The table lists the volume per atom and density of 14 crystals of space group I-4m2 that contain sulfur, calculated with PBE in CP2K. Mean atomic masses are taken from the formulae, not from the calculations.

```
crystal     volume per atom (Å³)  mean atomic mass (u)  density (g/cm³)
Hg3Te2S                     33.8                148.17              7.3
Cd3Te2S                     32.8                104.08              5.3
Mg3Te2S                     30.9                 60.03              3.2
SnBi2Te2S2                  30.9                122.28              6.6
RbZn2AsS                    28.1                 64.64              3.8
Zn3Te2S                     26.4                 80.57              5.1
ZnHg2SeS2                   25.8                101.61              6.5
Mg3SeS2                     24.9                 36.00              2.4
GeAs2Te2S2                  24.1                 77.40              5.3
Zn3Se2S                     22.6                 64.36              4.7
ScGeSbS4                    22.4                 52.51              3.9
HfTiS4                      21.8                 59.10              4.5
GaGeSbS4                    21.7                 56.05              4.3
MgZn2S3                     21.3                 41.87              3.3
```

On the whole, the mean atomic mass rises with the volume per atom. For Mg3SeS2 and HfTiS4 the order is different: Mg3SeS2 has the larger volume per atom (24.9 Å³ versus 21.8 Å³), while its mean atomic mass (36.00 u) is lower than that of HfTiS4 (59.10 u). Another exception is Mg3Te2S. Although it has a larger volume per atom than ZnHg2SeS2 (30.9 Å³ compared with 25.8 Å³), its mean atomic mass of 60.03 u is lower than the 101.61 u found for ZnHg2SeS2.

Calculations of this kind do not show whether all of these crystals can be made, and some exist only on paper.